Table of density, band gap and effective electron mass for crystals that contain oxygen

In the following table, 13 crystals that contain oxygen are compared by their density, band gap and effective electron mass, as calculated with PBEsol in VASP.

| crystal | density (g/cm³) | band gap (eV) | electron mass (mₑ) |
|---|---|---|---|
| TaInPb2O6 (I4/m) | 9.87 | 2.2 | 0.302 |
| NaBi4IO6 (P6/mmm) | 6.02 | 1.9 | 0.323 |
| MgSiO3 (R-3c) | 3.19 | 3.7 | 0.361 |
| Lu3AlO6 (R-3) | 8.73 | 4.2 | 0.387 |
| YAl3O6 (R3) | 4.59 | 5.0 | 0.426 |
| Na6Mn2AsPC2O14 (Pm) | 3.14 | 1.4 | 0.560 |
| Si3GeO8 (P3m1) | 2.19 | 4.7 | 0.586 |
| SrHfAl2O6 (R32) | 6.82 | 3.7 | 0.636 |
| BaZrCl2O2 (P4mm) | 4.91 | 1.8 | 0.719 |
| Li2AgAuO2 (Fmmm) | 7.41 | 1.4 | 0.735 |
| LaScAlBiO6 (P4/n) | 7.26 | 2.6 | 0.759 |
| CrPO5 (P4/n) | 3.21 | 1.1 | 2.689 |
| Hf2TiGeO8 (Cm) | 6.49 | 3.1 | 5.429 |

A trend linking the density to the effective electron mass cannot be discerned among these values. In terms of density, MgSiO3 (3.19 g/cm³) and CrPO5 (3.21 g/cm³) are almost indistinguishable. Their effective electron mass, however, is 0.361 mₑ and 2.689 mₑ respectively.